# Films with (311) faces: surface energy and work function

We ran PBE in GPAW on 6 films with (311) faces. What came out is the surface energy and work function you see in the table.

```
crystal     crystal structure    film  surface energy (J/m²)  work function (eV)
NiAs2(311)           fluorite   8.8 Å                  0.795                 4.5
Be2B(311)        antifluorite  11.0 Å                  3.009                 4.9
Au(311)                   fcc  13.8 Å                  0.861                 5.0
Ni(311)                   fcc   9.5 Å                  2.307                 4.7
W(311)                    bcc   3.8 Å                  3.546                 4.0
LiAl3(311)         Cu3Au type  12.1 Å                  0.947                 4.0
```

What about the surface energy and the work function? In this table I don't see a clear link between them. For the surface energy, the two ends are W(311) at 3.546 J/m² and NiAs2(311) at 0.795 J/m².